## Calculated elastic constant C13, Debye temperature and bulk modulus of crystals that contain tantalum

The calculations used PET-OMat-S as implemented in UPET 0.3.1. They were carried out for 13 crystals that contain tantalum. The table gives the resulting elastic constant C13, Debye temperature and bulk modulus.

| crystal | C13 (GPa) | elastic Debye temperature (K) | bulk modulus (GPa) |
|---|---|---|---|
| Ta3Al3C5 (P6_3/mmc) | 136 | 550 | 208.9 |
| Ta2Ag (CdI2 type) | 92 | 207 | 159.8 |
| Ta2AlC (R3m) | 129 | 423 | 188.3 |
| TiTa2CN2 (P-6m2) | 137 | 580 | 283.4 |
| Ta2Nb2CrWN6 (P-6) | 171 | 506 | 275.9 |
| TaAl10Cu (R-3) | 62 | 357 | 91.5 |
| Ti2TaRu3 (P4/mmm) | 166 | 391 | 218.4 |
| ZrTa2Nb2WN6 (P-6) | 152 | 560 | 280.1 |
| TaCu2Ru (P4/mmm) | 148 | 329 | 201.6 |
| Li8TaO6 (R-3) | 62 | 572 | 101.4 |
| TaNi (P4/nmm) | 139 | 309 | 203.8 |
| Ta2Ir (I4/mcm) | 138 | 259 | 234.1 |
| HfTaSi (P3_212) | 100 | 314 | 153.8 |

Split the table into the 3 crystals that contain nitrogen and the others. The mean elastic constant C13 is 153 GPa in the first group. It is 117 GPa in the second. The table shows a tendency. A higher bulk modulus usually comes with a higher elastic constant C13. An exception appears with TiTa2CN2 and Ti2TaRu3. With 283.4 GPa, TiTa2CN2 has the higher bulk modulus, while Ti2TaRu3 has 218.4 GPa. The elastic constant C13 of TiTa2CN2, 137 GPa, is lower than the 166 GPa of Ti2TaRu3.